For 13 crystals that contain phosphorus, the density, volume per atom and formation energy were computed with PBEsol in SIESTA, and the results appear in the table. Unlike the other columns, the mean atomic mass required no calculation beyond the formula.

| crystal | structure | mean atomic mass (u) | density (g/cm³) | volume per atom (Å³) | formation energy (eV/atom) |
|---|---|---|---|---|---|
| AlP | rock salt | 29.0 | 2.984 | 16.126 | -0.37 |
| MgSnP2 | Ima2 | 51.2 | 4.034 | 21.093 | -0.03 |
| CaZn2SbP | Pmmm | 64.7 | 4.812 | 22.333 | -0.33 |
| Y2PBr3 | P4/mmm | 74.7 | 4.355 | 28.504 | -1.71 |
| AlInP2 | Cm | 50.9 | 3.673 | 23.026 | -0.38 |
| AlIn3Sb2P2 | Amm2 | 84.6 | 4.879 | 28.798 | -0.13 |
| In5As3P2 | R3m | 86.1 | 5.215 | 27.412 | -0.19 |
| Cd3AsP | Cmme | 88.6 | 5.968 | 24.661 | 0.18 |
| CaMgSnPBr3 | Pmmm | 64.8 | 3.989 | 26.986 | -1.31 |
| CsV2P2 | I4/mmm | 59.3 | 4.450 | 22.146 | -0.57 |
| GaTlAsP | Pmm2 | 95.0 | 6.254 | 25.223 | -0.05 |
| AlIn2P3 | Imm2 | 58.3 | 4.049 | 23.890 | -0.32 |
| In6As5P | Cm | 91.2 | 5.365 | 28.230 | -0.22 |

Among these crystals, AlIn3Sb2P2 had the largest volume per atom, at 28.798 Å³, and AlP the smallest, at 16.126 Å³. Broadly, the crystals with the higher mean atomic masses were also those with the larger volumes per atom.

The tendency did not hold for GaTlAsP and Y2PBr3. Although GaTlAsP had the higher mean atomic mass, 95.0 u against 74.7 u, its volume per atom was smaller (25.223 Å³ against 28.504 Å³). CaZn2SbP and AlIn2P3 likewise went against the trend. With 64.7 u, CaZn2SbP had a higher mean atomic mass than AlIn2P3 with 58.3 u, while the volume per atom of CaZn2SbP, 22.333 Å³, was smaller than that of AlIn2P3, 23.890 Å³.